Listed below are the formation energy, density and mean nearest-neighbour distance of 9 crystals of space group P-43m, as calculated with SevenNet-0 using SevenNet.

```
crystal     formation energy (eV/atom)  density (g/cm³)  mean nearest-neighbour distance (Å)
Be4Se3O                         -1.039             4.20                                1.943
Ti4H3F5                         -1.707             4.31                                2.036
Zn3CdO4                         -1.337             5.74                                2.042
Ti4HF7                          -2.348             4.18                                2.130
CdNiCu3Se4                      -0.174             5.82                                2.423
BeCu3Te4                        -0.124             5.96                                2.483
V4Fe4Bi3Sb                       0.167             9.39                                2.547
Al4Sb3As                        -0.250             4.01                                2.584
Na2Zn3Te4                       -0.539             4.51                                2.796
```

The formation energies and densities in the table are broadly correlated: crystals with a higher formation energy mostly show a higher density. This trend is not followed by Al4Sb3As and Ti4H3F5. For Al4Sb3As, the formation energy is -0.250 eV/atom and the density is 4.01 g/cm³, while for Ti4H3F5 they are -1.707 eV/atom and 4.31 g/cm³. Thus the formation energy of Al4Sb3As is higher, but its density is lower. The density is highest for V4Fe4Bi3Sb (9.39 g/cm³) and lowest for Al4Sb3As (4.01 g/cm³).